**Density, formation energy and mean nearest-neighbour distance across crystals of space group Pm that contain oxygen, as calculated**

The table below lists the density, formation energy and mean nearest-neighbour distance of 7 crystals of space group Pm that contain oxygen, all calculated with SevenNet-l3i5 in SevenNet 0.13.0.

| crystal | density (g/cm³) | formation energy (eV/atom) | mean nearest-neighbour distance (Å) |
|---|---|---|---|
| Sr2CaMgC4O12 | 3.277 | -2.2013 | 1.521 |
| Mg2ZnCdO4 | 4.500 | -1.9045 | 2.016 |
| Mg2Ge3Sn3O8 | 5.189 | -1.4542 | 2.047 |
| Zn3CdSO3 | 5.190 | -1.0996 | 2.064 |
| BiSbAsPO8 | 5.231 | -1.5840 | 1.716 |
| BaSr3Zr4O12 | 5.438 | -3.2331 | 2.217 |
| LaLuY2O6 | 6.808 | -3.4859 | 2.276 |

Where the density is higher, the mean nearest-neighbour distance is usually larger too. The rule does not hold for every pair. BiSbAsPO8 has a higher density than Mg2Ge3Sn3O8 (5.231 g/cm³ against 5.189 g/cm³), yet a smaller mean nearest-neighbour distance (1.716 Å against 2.047 Å).

Among the 3 crystals that contain magnesium, the mean density is 4.322 g/cm³, compared with 5.667 g/cm³ among the others. No other crystal in the table reaches the density of LaLuY2O6, 6.808 g/cm³, and none falls below that of Sr2CaMgC4O12, 3.277 g/cm³.